### Crystals of three elements compared by minimum direct gaps

This table brings together 13 crystals of three elements and their minimum direct gaps. The numbers come from HSE06 calculations run in VASP. The atomic positions and cell shapes were relaxed in advance, using r2SCAN. Keep in mind that the mean atomic mass column is taken from the formula, not from the calculations.

```json
[
  {"crystal": "Ga2SnTe (I-42d)", "minimum direct gap (eV)": 0.609, "mean atomic mass (u)": 96.4},
  {"crystal": "Zr3Si3N8 (P-6)", "minimum direct gap (eV)": 3.274, "mean atomic mass (u)": 33.6},
  {"crystal": "MgCdSe2 (I-42d)", "minimum direct gap (eV)": 2.538, "mean atomic mass (u)": 73.7},
  {"crystal": "ZrHf3S8 (P2/m)", "minimum direct gap (eV)": 1.326, "mean atomic mass (u)": 73.6},
  {"crystal": "TiSnF6 (Fm-3m)", "minimum direct gap (eV)": 3.795, "mean atomic mass (u)": 35.1},
  {"crystal": "Be2TeSe (I-42d)", "minimum direct gap (eV)": 2.973, "mean atomic mass (u)": 56.1},
  {"crystal": "ZrHfO4 (P2_1)", "minimum direct gap (eV)": 5.418, "mean atomic mass (u)": 55.6},
  {"crystal": "HfRhAs (half-Heusler)", "minimum direct gap (eV)": 1.048, "mean atomic mass (u)": 118.8},
  {"crystal": "Ag2PbO2 (C2/c)", "minimum direct gap (eV)": 2.510, "mean atomic mass (u)": 91.0},
  {"crystal": "HfSnO4 (P4/nbm)", "minimum direct gap (eV)": 4.727, "mean atomic mass (u)": 60.2},
  {"crystal": "Li2SnF6 (P-31m)", "minimum direct gap (eV)": 7.778, "mean atomic mass (u)": 27.4},
  {"crystal": "ScGa2N3 (Immm)", "minimum direct gap (eV)": 2.960, "mean atomic mass (u)": 37.7},
  {"crystal": "Ta3VO10 (Pm)", "minimum direct gap (eV)": 3.076, "mean atomic mass (u)": 53.8}
]
```

The mean atomic mass and the minimum direct gap mostly pull in opposite directions here: a higher mean atomic mass usually comes with a smaller minimum direct gap. HfSnO4 goes against this: its mean atomic mass is higher than that of ScGa2N3 (60.2 u against 37.7 u), yet its minimum direct gap is larger (4.727 eV against 2.960 eV). No crystal here goes above the minimum direct gap of Li2SnF6, which is 7.778 eV, or below that of Ga2SnTe, which is 0.609 eV.